## Elastic constant C44 and Poisson's ratio for a set of crystals that contain phosphorus

In the table below, 13 crystals that contain phosphorus are listed together with their elastic constant C44 and Poisson's ratio, which were calculated with PET-OMat-S+D3(BJ) using UPET 0.3.1.

| crystal | C44 (GPa) | Poisson's ratio |
|---|---|---|
| B4AsP3 (R3m) | 132 | 0.1390 |
| B4Sb2AsP (I-42m) | 120 | 0.1734 |
| ZrPCl (P3m1) | 10 | 0.2395 |
| Ga4InAsP4 (I-4) | 56 | 0.2627 |
| Al4As3P (P-43m) | 54 | 0.2718 |
| Al5AsP4 (I-4) | 59 | 0.2736 |
| Al2GaSbP2 (I-4m2) | 46 | 0.2802 |
| Al2InAsP2 (I-4m2) | 50 | 0.2874 |
| AlInP2 (P-4m2) | 49 | 0.2933 |
| In2AsP (P3m1) | 23 | 0.2947 |
| In4Sb3P (P-43m) | 28 | 0.3114 |
| AlBP2 (P-6m2) | 1 | 0.3821 |
| BaSr2AsP (P4mm) | 1 | 0.4139 |

As a rule, the crystals with the higher Poisson's ratio are those with the lower elastic constant C44. Al2InAsP2 and ZrPCl run against this tendency. Although Al2InAsP2 has the higher Poisson's ratio (0.2874, compared with 0.2395 for ZrPCl), its elastic constant C44 of 50 GPa is higher than the 10 GPa of ZrPCl. In this set, the Poisson's ratio is highest for BaSr2AsP and lowest for B4AsP3, with values of 0.4139 and 0.1390.